## Crystals of four elements, effective electron mass, band gap and effective hole mass from calculation

We report calculated effective electron mass, band gap and effective hole mass for 11 crystals of four elements. Calculations used revTPSS in VASP. Input structures were relaxed with PBEsol in a separate step. Mean atomic mass is determined by the formula and was not computed.

```
crystal     structure  mean atomic mass (u)  electron mass (mₑ)  band gap (eV)  hole mass (mₑ)
AlGa3In2N6         Cm                    46               0.115          0.937            0.31
ScAlGa2N4       P-42m                    33               0.251          2.457            1.61
ZrTiPb2O6        Amm2                    65               0.299          2.218            0.54
SrMgSO            R3m                    40               0.313          2.372            0.63
Lu2AlGaO6        C2/m                    54               0.360          3.718            2.52
Na6AsPSe8         P-4                    55               0.455          0.818            0.76
Na3AsSe2S2       P2_1                    46               0.502          0.995            0.85
HfSi2SnO8        P3m1                    40               1.095          3.299            2.20
LaScBe2O5          Cc                    31               1.125          4.362            1.22
BaMo2PbO8         I-4                    55               1.290          3.231            2.46
Zr2HfTiO8         I-4                    45               2.740          3.516            1.57
```

The effective hole mass of Lu2AlGaO6, 2.52 mₑ, is the maximum of the set. The minimum, 0.31 mₑ, belongs to AlGa3In2N6. Crystals with a larger band gap tend to have a larger effective hole mass. Compared with BaMo2PbO8, LaScBe2O5 has a larger band gap (4.362 eV against 3.231 eV), while its effective hole mass is smaller (1.22 mₑ against 2.46 mₑ). Another exception concerns ZrTiPb2O6 and Na6AsPSe8. Although ZrTiPb2O6 has the larger band gap of the two (2.218 eV against 0.818 eV), the effective hole mass of ZrTiPb2O6 is smaller (0.54 mₑ against 0.76 mₑ). The 7 crystals that contain oxygen have a mean effective hole mass of 1.59 mₑ, against 0.88 mₑ for the remainder.